Calculations with vdW-DF-C09 in SIESTA provided the band gap, ionisation energy and electron affinity for the 9 films that contain magnesium in the following table. Structural relaxation preceded the calculations and was done with PBEsol.

| crystal | crystal structure | film | band gap (eV) | ionisation energy (eV) | electron affinity (eV) |
|---|---|---|---|---|---|
| Mg3ZnO4(11-20) | R-3m | 6.0 Å | 1.5 | 4.57 | 3.1 |
| MgSiO3(100) | – | 12 Å, O at the surface | 4.5 | 7.82 | 3.3 |
| Mg2Si2SeO5(100) | – | 12 Å, Se at the surface | 0.8 | 4.16 | 3.3 |
| Mg2Si2SO5(100) | – | 12 Å, S at the surface | 2.5 | 5.91 | 3.4 |
| Mg2ZnO3(001) | C2/m | 11.3 Å | 2.2 | 5.56 | 3.4 |
| MgZn4Se4S(11-20) | R3m | 8.0 Å | 2.4 | 6.01 | 3.6 |
| MgGeN2(11-20) | P3m1 | 16.0 Å | 0.5 | 4.45 | 3.9 |
| MgZn3O4(11-20) | P3m1 | 8.1 Å | 1.8 | 5.92 | 4.1 |
| MgPbSeC(11-20) | R3m | 3.9 Å | 0.6 | 5.05 | 4.4 |

For band gap, the extremes are MgSiO3(100) with 4.5 eV and MgGeN2(11-20) with 0.5 eV. In general, a larger band gap goes with a higher ionisation energy in this table, though not in every case. One case against the tendency: Mg3ZnO4(11-20), with a larger band gap than MgPbSeC(11-20) (1.5 eV against 0.6 eV), has an ionisation energy of 4.57 eV, which is lower than the 5.05 eV of MgPbSeC(11-20).